**Worked example: mean nearest-neighbour distance and effective hole mass of crystals that contain titanium**

Let us work through a set of 8 crystals that contain titanium. Their mean nearest-neighbour distance and effective hole mass were calculated with SIESTA at the vdW-DF-C09 level and are listed below.

```json
[
  {"crystal": "BaTiO3", "structure": "Amm2", "mean nearest-neighbour distance (Å)": 2.0877, "hole mass (mₑ)": 1.138},
  {"crystal": "CdTiO3", "structure": "I4/mcm", "mean nearest-neighbour distance (Å)": 2.0241, "hole mass (mₑ)": 1.702},
  {"crystal": "TiSi4C5", "structure": "I-4m2", "mean nearest-neighbour distance (Å)": 1.9167, "hole mass (mₑ)": 0.621},
  {"crystal": "PbTiO3", "structure": "cubic perovskite", "mean nearest-neighbour distance (Å)": 2.1314, "hole mass (mₑ)": 0.423},
  {"crystal": "SrCaTiSnO6", "structure": "Pmmm", "mean nearest-neighbour distance (Å)": 2.1214, "hole mass (mₑ)": 1.129},
  {"crystal": "TiGe2O6", "structure": "C2/c", "mean nearest-neighbour distance (Å)": 1.7838, "hole mass (mₑ)": 2.108},
  {"crystal": "TiSi3O8", "structure": "C2/m", "mean nearest-neighbour distance (Å)": 1.8012, "hole mass (mₑ)": 1.389},
  {"crystal": "ZrTi2Pb3O9", "structure": "Pmm2", "mean nearest-neighbour distance (Å)": 2.0487, "hole mass (mₑ)": 0.482}
]
```

Of all the crystals listed, PbTiO3 has the largest mean nearest-neighbour distance, 2.1314 Å, while TiGe2O6 has the smallest, 1.7838 Å. In most rows, the effective hole mass is smaller when the mean nearest-neighbour distance is larger. This is a tendency rather than a strict rule. Compare BaTiO3 and TiSi4C5. BaTiO3 has the larger mean nearest-neighbour distance, 2.0877 Å against 1.9167 Å. But its effective hole mass, 1.138 mₑ, is larger than the 0.621 mₑ of TiSi4C5. A further exception is found with SrCaTiSnO6 and ZrTi2Pb3O9. Of the two, SrCaTiSnO6 has the larger mean nearest-neighbour distance, 2.1214 Å compared with 2.0487 Å for ZrTi2Pb3O9, but its effective hole mass is larger, at 1.129 mₑ against 0.482 mₑ. Look at PbTiO3 next to SrCaTiSnO6: a mean nearest-neighbour distance of 2.1314 Å against 2.1214 Å is hardly a difference, but an effective hole mass of 0.423 mₑ against 1.129 mₑ clearly is.